# Exercise on crystals that contain bromine: maximum zone-centre phonon frequency without LO shift, formation energy, Young's modulus and mean nearest-neighbour distance

Using UPET 0.3.1 at the PET-MAD-S 1.6 level, we computed the maximum zone-centre phonon frequency without LO shift, formation energy, Young's modulus and mean nearest-neighbour distance of 7 crystals that contain bromine. The table collects these results.

| crystal | max. phonon at Γ, no LO shift (cm⁻¹) | formation energy (eV/atom) | Young's modulus (GPa) | mean nearest-neighbour distance (Å) |
|---|---|---|---|---|
| Ca3Br4F2 (I4/mmm) | 473.55 | -2.83 | 20.8 | 2.5091 |
| NaLiBr2 (P4/mmm) | 188.00 | -1.85 | 36.9 | 2.8686 |
| SrLi4Se2Br2 (P4/mmm) | 443.82 | -1.70 | 31.3 | 2.6331 |
| Cu3Br4F2 (I4/mmm) | 567.98 | -0.85 | 40.4 | 2.1569 |
| Cu4BrCl3 (P3m1) | 260.56 | -0.52 | 29.5 | 2.3224 |
| Ru2PS2Br (P2_1) | 452.64 | -0.51 | 246.3 | 2.2800 |
| Cu2PBr (R3m) | 373.90 | -0.06 | 40.8 | 2.2643 |

In most cases, the crystal with the higher Young's modulus also has the higher formation energy. NaLiBr2 and Cu4BrCl3 go against this. The Young's modulus is higher for NaLiBr2 (36.9 GPa) than for Cu4BrCl3 (29.5 GPa), whereas the formation energy of NaLiBr2, -1.85 eV/atom, is lower than that of Cu4BrCl3, -0.52 eV/atom.